A data brief on crystals with the Heusler structure: density, lattice parameter a, Fermi velocity and density of states near the Fermi level

We calculated the density, lattice parameter a, Fermi velocity and density of states near the Fermi level of 7 crystals with the Heusler structure with PBEsol, using Quantum ESPRESSO. The results are summarized in the table.

| crystal | density (g/cm³) | a (Å) | mean Fermi velocity (×10⁵ m/s) | DOS within 0.2 eV of the Fermi level (states/eV per atom) |
|---|---|---|---|---|
| LiAlCu2 | 5.5 | 5.798 | 11.1 | 0.27 |
| LiZn2Ni | 6.8 | 5.764 | 8.2 | 0.38 |
| CoNi2Si | 8.1 | 5.517 | 2.2 | 1.27 |
| TiZn2Pd | 8.4 | 6.078 | 3.1 | 0.50 |
| LiRh2As | 9.5 | 5.857 | 2.9 | 0.55 |
| HfAlPd2 | 10.9 | 6.350 | 4.7 | 0.58 |
| HfNi2Sb | 11.5 | 6.216 | 6.4 | 0.35 |

The highest density in the table belongs to HfNi2Sb, at 11.5 g/cm³, and the lowest to LiAlCu2, at 5.5 g/cm³. On the whole, the density and the lattice parameter a rise together: a higher density mostly goes with a larger lattice parameter a. One exception is CoNi2Si. Its density of 8.1 g/cm³ is higher than the 5.5 g/cm³ of LiAlCu2, but its lattice parameter a, 5.517 Å, is smaller than that of LiAlCu2, 5.798 Å. The 3 crystals that contain lithium have a mean density of 7.3 g/cm³, while the others have a mean of 9.7 g/cm³.